Computed Poisson's ratio and transverse speed of sound for crystals of space group P3m1 that contain arsenic

Below are the Poisson's ratio and transverse speed of sound of 18 crystals of space group P3m1 that contain arsenic, obtained from PET-OMat-S+D3(BJ) calculations in UPET. The mean atomic mass is not a calculated result but follows directly from the chemical formula.

| crystal | mean atomic mass (u) | Poisson's ratio | transverse speed of sound (km/s) |
|---|---|---|---|
| B2SbAs | 54.6 | 0.1727 | 4.105 |
| Al2Ga4As3P3 | 54.2 | 0.2593 | 3.194 |
| Al3Ga3As5P | 58.0 | 0.2597 | 3.096 |
| Al3SbAs2 | 58.8 | 0.2742 | 2.969 |
| Ga2SbAs | 84.0 | 0.2746 | 2.368 |
| Ga4In2Sb3As3 | 91.5 | 0.2772 | 2.261 |
| Ga2InAs3 | 79.8 | 0.2817 | 2.401 |
| Al2SbAs | 62.7 | 0.2825 | 2.797 |
| GaInAs2 | 83.6 | 0.2913 | 2.338 |
| Al3In3As5P | 69.2 | 0.2919 | 2.587 |
| GaIn5As5P | 87.5 | 0.2921 | 2.257 |
| AlGa2In3As6 | 80.0 | 0.2924 | 2.375 |
| In2AsP | 83.9 | 0.2947 | 2.307 |
| AlInAsP | 61.9 | 0.2956 | 2.733 |
| AlInSbAs | 84.6 | 0.2956 | 2.272 |
| Ga4B2Sb3As3 | 74.2 | 0.3137 | 2.226 |
| In2SbAs | 106.6 | 0.3249 | 1.795 |
| Cd2AsI | 106.7 | 0.3566 | 1.280 |

The lowest Poisson's ratio, 0.1727, belongs to B2SbAs, and the highest, 0.3566, to Cd2AsI. The transverse speed of sound broadly decreases as the Poisson's ratio increases across the table. Compared with Ga4In2Sb3As3, AlInAsP has a higher Poisson's ratio (0.2956 against 0.2772) but a higher transverse speed of sound (2.733 km/s against 2.261 km/s), contrary to the trend. The Poisson's ratio shows no steady trend down the group in B2SbAs 0.1727, Al2SbAs 0.2825, Ga2SbAs 0.2746, In2SbAs 0.3249.